## Change in volume per atom, maximum atomic spin moment and gap between filled and empty levels of point defects in crystals that contain chlorine

Calculations with r2SCAN in the unnamed plane-wave code gave change in volume per atom, maximum atomic spin moment and gap between filled and empty levels for 8 point defects in crystals that contain chlorine, as tabulated below.

| crystal | crystal structure | defect | change in volume (%) | max. spin moment of an atom (μB) | gap between filled and empty levels (eV) |
|---|---|---|---|---|---|
| Rb2SnCl6 | Fm-3m | Ga-doped, cell of 36 atoms | −1.5 | 0.11 | 0.000 |
| KClO3 | P2_1/m | Se-doped, cell of 40 atoms | 1.1 | 0.20 | 1.271 |
| KSn2Cl5 | I4/mcm | 12.5% In | 0.6 | 0.26 | 0.805 |
| LiH3C3N3ClO3 | R3m | S-doped, cell of 56 atoms | 0.8 | 0.52 | 1.004 |
| SrBiClO2 | Cmcm | 16.7% Se | 0.8 | 0.52 | 0.454 |
| Pb2BrClF2 | P4mm | S-doped, cell of 24 atoms | 0.6 | 0.73 | 0.983 |
| Rb2MnCl6 | Fm-3m | O-doped, cell of 36 atoms | −0.7 | 3.01 | 0.000 |
| Na4Li2MnCl8 | I4/mmm | Br-doped, cell of 30 atoms | 1.5 | 4.46 | 3.699 |

The largest change in volume per atom in the table belongs to Br-doped Na4Li2MnCl8 at 1.5 %, the smallest to Ga-doped Rb2SnCl6 at −1.5 %. Change in volume per atom generally follows gap between filled and empty levels: crystals whose gap between filled and empty levels is larger mostly have a larger change in volume per atom. S-doped Pb2BrClF2 and SrBiClO2 with 16.7% Se run against this tendency. S-doped Pb2BrClF2 has the larger gap between filled and empty levels, 0.983 eV against 0.454 eV, yet its change in volume per atom is smaller: 0.6 % against 0.8 %.